**Films that contain magnesium: electron affinity, minimum direct gap and mean nearest-neighbour distance**

The table lists the electron affinity, minimum direct gap and mean nearest-neighbour distance of 8 films that contain magnesium, calculated with PBE in VASP 6.6.1.

<table>
<tr><th>crystal</th><th>crystal structure</th><th>film</th><th>electron affinity (eV)</th><th>minimum direct gap (eV)</th><th>mean nearest-neighbour distance (Å)</th></tr>
<tr><td>CsMgCl3(11-20)</td><td>–</td><td>7 Å, Cl at the surface</td><td>2.02</td><td>4.74</td><td>2.6926</td></tr>
<tr><td>MgBeO2(11-20)</td><td>P3m1</td><td>7.6 Å</td><td>1.93</td><td>3.41</td><td>1.6807</td></tr>
<tr><td>MgCdS2(11-20)</td><td>P3m1</td><td>4.1 Å</td><td>3.52</td><td>2.92</td><td>2.4088</td></tr>
<tr><td>MgZn3Te2S2(11-20)</td><td>P3m1</td><td>10.4 Å</td><td>3.58</td><td>1.71</td><td>2.4503</td></tr>
<tr><td>MgSiN2(11-20)</td><td>R3m</td><td>6.2 Å</td><td>3.29</td><td>1.66</td><td>1.7667</td></tr>
<tr><td>MgS(10-10)</td><td>P6_3mc</td><td>3.5 Å</td><td>3.59</td><td>1.16</td><td>2.2905</td></tr>
<tr><td>Mg3PN(100)</td><td>Pnma</td><td>8.9 Å</td><td>2.40</td><td>0.98</td><td>2.1688</td></tr>
<tr><td>MgSnN2(11-20)</td><td>P3m1</td><td>5.2 Å</td><td>4.82</td><td>0.28</td><td>2.0205</td></tr>
</table>

The largest electron affinity belongs to MgSnN2(11-20) (4.82 eV), the smallest electron affinity to MgBeO2(11-20) (1.93 eV). Where the electron affinity is larger, the minimum direct gap is mostly smaller. MgZn3Te2S2(11-20) and Mg3PN(100) run against the tendency. MgZn3Te2S2(11-20) has the larger electron affinity, 3.58 eV against 2.40 eV, yet the larger minimum direct gap, 1.71 eV against 0.98 eV.